Crystals of space group P3m1 that contain nitrogen with their calculated band gaps

This table gives calculated band gaps for 9 crystals of space group P3m1 that contain nitrogen. The method is LDA, and the calculations were done in GPAW. Relaxation of the structures was done earlier, using PBEsol. The mean atomic mass is not a calculated result. It follows from the chemical formula.

| crystal | band gap (eV) | mean atomic mass (u) |
|---|---|---|
| Al5InN6 | 1.49 | 27.81 |
| Hf2NbCN2 | 0.00 | 81.65 |
| ZnSiN2 | 0.85 | 30.37 |
| AlGa2N3 | 2.53 | 34.74 |
| Ga3As2N | 0.00 | 62.17 |
| GaAl3N4 | 3.49 | 25.84 |
| GaInAsN | 0.00 | 68.37 |
| LuAl3N4 | 2.83 | 38.99 |
| AlGa2AsN2 | 0.00 | 44.89 |

The band gap mostly runs against the mean atomic mass. A higher mean atomic mass usually comes with a smaller band gap. Not every crystal fits. LuAl3N4 has the higher mean atomic mass (38.99 u, against 27.81 u for Al5InN6) but the larger band gap (2.83 eV, against 1.49 eV). Of the crystals listed, 3 contain arsenic. Their mean band gap is 0.00 eV, while the remaining crystals average 1.86 eV.